**Band gaps of crystals that contain lithium**

Below you'll find 10 crystals that contain lithium with their band gaps. These are calculated values. The method was PW91, run in FLEUR. Before these calculations, the structures were relaxed with PBEsol. The mean atomic mass is simply taken from the composition.

\begin{tabular}{lrr}
\hline
crystal & mean atomic mass (u) & band gap (eV) \\
\hline
Cs2LiAsI6 (P4/mmm) & 111 & 0.000 \\
LiHoSe2 (R-3m) & 82 & 0.000 \\
Li2InPTe (P4/mmm) & 57 & 0.000 \\
Li2MgAg3 (P-3m1) & 60 & 0.000 \\
LiGdSe2 (R-3m) & 81 & 1.078 \\
Li2AgCl3 (Immm) & 38 & 2.637 \\
Li2Se (antifluorite) & 31 & 2.965 \\
LiBr (rock salt) & 43 & 5.148 \\
LiCl (rock salt) & 21 & 6.545 \\
LiF (rock salt) & 13 & 9.257 \\
\hline
\end{tabular}

Mean atomic mass and band gap mostly move in opposite directions. Where the mean atomic mass is higher, the band gap is usually smaller. LiGdSe2 and Li2InPTe go against this. LiGdSe2 has the higher mean atomic mass, 81 u against 57 u. Yet its band gap is larger, 1.078 eV against 0.000 eV.